Results for films with (010) faces: density of states near the Fermi level and work function

Below are density of states near the Fermi level and work function for 13 films with (010) faces. All numbers come from our own PBE calculations in CP2K 2026.2. We take structures that were relaxed beforehand with PBEsol, not with the method of these calculations.

```
crystal          crystal structure                     film  DOS within 0.2 eV of the Fermi level (states/eV per atom)  work function (eV)
NiPt5SiGe3(010)               Amm2                    5.2 Å                                                       0.44               5.056
PdPtSi(010)                   C2/m                    7.9 Å                                                       0.54               5.024
Ni2SiGe(010)                P2_1/m                    8.4 Å                                                       0.45               4.748
Si2Ge3Pb(010)                 Imm2                    6.1 Å                                                       0.29               4.546
TaWSi4(010)                   Cmmm                    4.0 Å                                                       1.07               4.541
TaNbW2Si8(010)                Cmm2                    4.0 Å                                                       0.87               4.518
W3Si4Ge2(010)                 C2/m                    9.2 Å                                                       0.51               4.503
TiAl2(010)                       –  12 Å, Al at the surface                                                       0.46               4.379
Ta2Nb2CN3(010)                C2/m                    7.5 Å                                                       0.62               4.133
LiNb2O5(010)                  Pmmn                   12.1 Å                                                       0.22               3.261
Zr5HfN6(010)                  C2/m                    4.8 Å                                                       0.65               3.064
ZrTi3N4(010)                  C2/m                    7.6 Å                                                       0.51               2.894
Zr3Hf2N5(010)                 Immm                    9.1 Å                                                       0.38               2.108
```

The density of states near the Fermi level and the work function vary here without any clear connection. Among these crystals, NiPt5SiGe3(010) shows the largest work function (5.056 eV), while Zr3Hf2N5(010) shows the smallest (2.108 eV). We split the table: 3 crystals contain zirconium and average 2.689 eV for the work function, the remaining ones 4.471 eV.